Calculations with WC in SIESTA were carried out for 9 films with (100) faces, and the resulting ionisation energy, electron affinity and minimum direct gap are tabulated below. Prior to these calculations, each crystal structure was relaxed with r2SCAN.

| crystal | crystal structure | film | ionisation energy (eV) | electron affinity (eV) | minimum direct gap (eV) |
|---|---|---|---|---|---|
| MgCd2S3(100) | Pmn2_1 | 4.1 Å | 6.3 | 3.50 | 2.8 |
| GaIn4As5(100) | I-4 | 9.5 Å | 4.5 | 3.69 | 0.9 |
| AlIn2SbAs2(100) | Imm2 | 8.5 Å | 4.8 | 3.79 | 1.0 |
| Cd6TeS5(100) | C2 | 6.3 Å | 5.5 | 3.79 | 1.7 |
| Mg4ZnO5(100) | C2/m | 12.9 Å | 4.1 | 3.80 | 0.3 |
| In3As2P(100) | Imm2 | 6.4 Å | 5.0 | 4.44 | 1.0 |
| Sr2GaSbO6(100) | I4/m | 8.3 Å | 5.8 | 4.70 | 1.1 |
| Ga5As3P2(100) | Imm2 | 5.9 Å | 5.1 | 4.79 | 0.6 |
| CsAuBr3(100) | I4/mmm | 7.6 Å | 6.4 | 5.06 | 1.3 |

The minimum direct gap and the ionisation energy are seen to rise together in most cases, so that crystals with a larger minimum direct gap tend to show a higher ionisation energy. Exceptions do occur. For AlIn2SbAs2(100), a minimum direct gap of 1.0 eV is found together with an ionisation energy of 4.8 eV, and for Ga5As3P2(100), a minimum direct gap of 0.6 eV together with an ionisation energy of 5.1 eV. Thus AlIn2SbAs2(100) has the larger minimum direct gap, but its ionisation energy is lower. The ionisation energy ranges from 4.1 eV for Mg4ZnO5(100) to 6.4 eV for CsAuBr3(100).